## Minimum direct gaps of crystals of two elements

For 8 crystals of two elements we calculated the minimum direct gaps with HSE06, using PySCF 2.15.1. The results are collected in the table below. The geometries were taken from earlier relaxations performed with PBE+D3(BJ). The column for mean atomic mass requires no calculation, since it is fixed by the formula of each crystal.

```json
[
  {"crystal": "GeS2", "structure": "I-42d", "minimum direct gap (eV)": 3.53, "mean atomic mass (u)": 45.6},
  {"crystal": "WS2", "structure": "P6_3/mmc", "minimum direct gap (eV)": 2.40, "mean atomic mass (u)": 82.7},
  {"crystal": "HgTe", "structure": "P3_221", "minimum direct gap (eV)": 1.08, "mean atomic mass (u)": 164.1},
  {"crystal": "MoSe2", "structure": "P6_3/mmc", "minimum direct gap (eV)": 2.00, "mean atomic mass (u)": 84.6},
  {"crystal": "WSe2", "structure": "P6_3/mmc", "minimum direct gap (eV)": 2.12, "mean atomic mass (u)": 113.9},
  {"crystal": "AgI", "structure": "zinc blende", "minimum direct gap (eV)": 2.05, "mean atomic mass (u)": 117.4},
  {"crystal": "ScI3", "structure": "P-31m", "minimum direct gap (eV)": 2.97, "mean atomic mass (u)": 106.4},
  {"crystal": "BP", "structure": "zinc blende", "minimum direct gap (eV)": 4.39, "mean atomic mass (u)": 20.9}
]
```

- At 4.39 eV, the minimum direct gap of BP is the largest in the set. The smallest value, 1.08 eV, belongs to HgTe.
- A higher mean atomic mass is, on the whole, accompanied by a smaller minimum direct gap.
- This tendency is not without exceptions. WSe2 has a higher mean atomic mass than MoSe2 (113.9 u against 84.6 u), yet its minimum direct gap is larger (2.12 eV against 2.00 eV).